We calculate the elastic constant C13, elastic constant C12, effective hole mass and effective electron mass of 8 crystals that contain bismuth with PBEsol, using VASP 6.6.1, and collect the results in the table below.

| crystal | structure | C13 (GPa) | C12 (GPa) | hole mass (mₑ) | electron mass (mₑ) |
|---|---|---|---|---|---|
| BaLiBi | P6_3/mmc | 19 | 12 | 0.112 | 0.311 |
| CaMg2BiAs | P3m1 | 25 | 32 | 0.175 | 0.082 |
| Ca4Bi2O | I4/mmm | 26 | 25 | 0.177 | 0.197 |
| LuBi2ClO4 | P4/mmm | 34 | 102 | 0.857 | 0.246 |
| B3BiSbAs | P3m1 | 37 | 49 | 0.195 | 0.294 |
| LiBiO3 | R3c | 63 | 47 | 1.972 | 0.492 |
| TiPbBi2O6 | R3 | 64 | 136 | 1.063 | 0.918 |
| GaAg2BiO4 | P-3m1 | 92 | 71 | 1.628 | 0.380 |

The effective hole mass is largest for LiBiO3, at 1.972 mₑ, and smallest for BaLiBi, at 0.112 mₑ. Sort the table by elastic constant C13, and the effective hole mass mostly increases along with it. B3BiSbAs does not fit this tendency: its elastic constant C13 is higher than that of LuBi2ClO4 (37 GPa against 34 GPa), yet its effective hole mass is smaller, 0.195 mₑ against 0.857 mₑ. With elastic constants C13 of 63 GPa and 64 GPa, LiBiO3 and TiPbBi2O6 are close in elastic constant C13, yet their effective hole masses (1.972 mₑ against 1.063 mₑ) are clearly apart.